## The densities of states near the Fermi level of crystals that contain vanadium

The table covers 16 crystals that contain vanadium. Its columns give the densities of states near the Fermi level, as calculated with PBEsol in CP2K. Structure relaxation was done earlier, with r2SCAN. The mean atomic mass depends only on the formula. The calculations do not affect it.

```
crystal,structure,mean atomic mass (u),DOS within 0.2 eV of the Fermi level (states/eV per atom)
Nb2V,I4/mmm,78.92,1.575
Nb2VNi,Ama2,73.86,1.357
VSi,Pnma,39.51,0.849
TiVGe,P-62m,57.15,0.824
VN,rock salt,32.47,0.819
TiVSiC,R3m,34.73,0.807
VMo2,I4/mmm,80.95,0.529
VW2Si3,Cm,83.81,0.522
ZrTiVN3,P3m1,38.68,0.521
TaVMo2P4,Pmm2,68.46,0.446
VMo2SiC4,P3m1,39.87,0.396
Ti2Ta2VC5,R-3m,56.86,0.338
SrVO3,cubic perovskite,37.31,0.324
VPb2O4,I4/mmm,75.62,0.293
Ta2VN3,P-6m2,75.81,0.078
Ta4VN5,P-6m2,84.48,0.068
```

Knowing the mean atomic mass of a crystal in this table says little about its density of states near the Fermi level. The mean density of states near the Fermi level is 0.233 states/eV per atom for the 4 crystals that contain tantalum. It is 0.735 states/eV per atom for the rest.